The table below collects the formation energy, net spin moment per atom and volume per atom for 14 crystals that contain europium, computed with PBE+U in VASP 6.6.1. As for the mean atomic mass, that's read straight off the formula rather than computed.

```
crystal,structure,mean atomic mass (u),formation energy (eV/atom),net moment per atom (μB),volume per atom (Å³)
EuPt2Bi2,P4/nmm,192.02,-0.537,0.000,26.32
EuPd4Bi12,Im-3,181.49,-0.259,0.418,29.60
EuNi2Bi2,P4/nmm,137.46,-0.297,0.000,22.84
Eu2CdSe3,Pnma,108.87,-1.722,2.333,28.82
Eu3Y7Cd3Rh,P6_3/mmc,108.45,-0.265,0.000,30.11
EuGa3Ru6Ge,P-6m2,94.56,-0.034,0.554,16.29
Eu4PdGe12,I4/mmm,93.28,-0.341,0.000,21.22
Eu2Mn2RuGe5,Ibam,87.80,-0.334,0.901,18.96
EuAgSi2,I4_1/amd,79.00,-0.345,0.000,20.73
LiEuGa,P6_3mc,76.21,-0.246,1.251,25.15
EuNi5As3,Cmcm,74.47,-0.527,0.782,15.13
EuAl4Cu,Cmcm,53.91,-0.271,0.000,18.77
EuZnF4,Cmcm,48.89,-3.317,1.167,15.08
EuCu4P12,Im-3,45.75,-0.134,0.415,16.21
```

In net spin moment per atom, EuPd4Bi12 and EuCu4P12 are almost level, 0.418 μB against 0.415 μB. In mean atomic mass they are clearly apart, 181.49 u against 45.75 u. As for net spin moment per atom and mean atomic mass, I can't see a clear link between them in these numbers.